# Calculated maximum gap near the Fermi level and maximum atomic spin moment of point defects in crystals that contain oxygen

Below are calculated maximum gap near the Fermi level and maximum atomic spin moment for 14 point defects in crystals that contain oxygen. The method throughout is PBEsol, and the code is SIESTA. The atomic positions and cell shapes used here were obtained earlier with r2SCAN.

| crystal | crystal structure | defect | max. gap near the Fermi level (eV) | max. spin moment of an atom (μB) |
|---|---|---|---|---|
| CaSO4 | Cmcm | Ca vacancy, cell of 47 atoms | 6.1 | 0.159 |
| CaLi2SiO4 | I-42m | Ca-on-Li antisite, cell of 32 atoms | 4.9 | 0.280 |
| Na2MoO4 | spinel | Na vacancy, cell of 27 atoms | 4.3 | 0.111 |
| LaNbO4 | C2/c | Sr-doped, cell of 24 atoms | 4.1 | 0.082 |
| ScTaO4 | P2/c | Ca-doped, cell of 24 atoms | 3.9 | 0.145 |
| LuScAl2O6 | P-3m1 | F-doped, cell of 30 atoms | 3.8 | 0.219 |
| NbInO4 | P2/c | Sn-doped, cell of 24 atoms | 3.1 | 0.223 |
| SiO2 | P4_12_12 | Pt-doped, cell of 24 atoms | 2.9 | 0.852 |
| K3NaCr2O8 | P-3m1 | Sr-doped, cell of 28 atoms | 2.7 | 0.538 |
| YTaO4 | P2/c | 6.25% N | 2.7 | 0.648 |
| BSbO4 | I4_1/amd | 12.5% Mo | 1.7 | 0.712 |
| Ge2SnO6 | C2 | Ag-doped, cell of 36 atoms | 1.4 | 0.307 |
| Ta2O5 | Cmmm | 12.5% Pd | 0.7 | 0.251 |
| BaNaZrNbO6 | F-43m | O interstitial, cell of 31 atoms | 0.6 | 1.344 |

Where the maximum gap near the Fermi level is larger, the maximum atomic spin moment is usually smaller. Take Pt-doped SiO2 (maximum gap near the Fermi level 2.9 eV, maximum atomic spin moment 0.852 μB) and Ta2O5 with 12.5% Pd (maximum gap near the Fermi level 0.7 eV, maximum atomic spin moment 0.251 μB). The first has the larger maximum gap near the Fermi level, but its maximum atomic spin moment is larger, which goes against the trend. Of all the entries, the Ca vacancy in CaSO4 has the largest maximum gap near the Fermi level, at 6.1 eV, and the O interstitial in BaNaZrNbO6 has the smallest, at 0.6 eV.